**A comparison of density and lattice parameter a across crystals of space group P6_3/mmc that contain nitrogen**

Calculations with r2SCAN+D3(BJ) in the unnamed code provide the density and lattice parameter a of the 7 crystals of space group P6_3/mmc that contain nitrogen shown in the table below. Unlike the other quantities, the mean atomic mass is not calculated but derived from the chemical formula.

```
crystal  density (g/cm³)  mean atomic mass (u)   a (Å)
AlN                  3.5                  20.5  3.2833
Ti3InN2              6.4                  47.7  3.0358
Ti3GaN2              5.8                  40.2  2.9817
Ti3AlN2              4.7                  33.1  2.9642
MgMoN2               6.5                  37.1  2.8985
W2N3                12.2                  81.9  2.8884
MoN                  9.2                  55.0  2.8350
```

The lattice parameter a is largest for AlN, at 3.2833 Å, and smallest for MoN, at 2.8350 Å. The table shows a broad inverse tendency: where the density is higher, the lattice parameter a is usually smaller. Ti3InN2 departs from this tendency. Its density is higher than that of Ti3AlN2 (6.4 g/cm³ against 4.7 g/cm³), yet its lattice parameter a is larger (3.0358 Å against 2.9642 Å). A regular increase in the lattice parameter a is seen when a single element is replaced by heavier members of its group: Ti3AlN2 2.9642 Å, Ti3GaN2 2.9817 Å, Ti3InN2 3.0358 Å.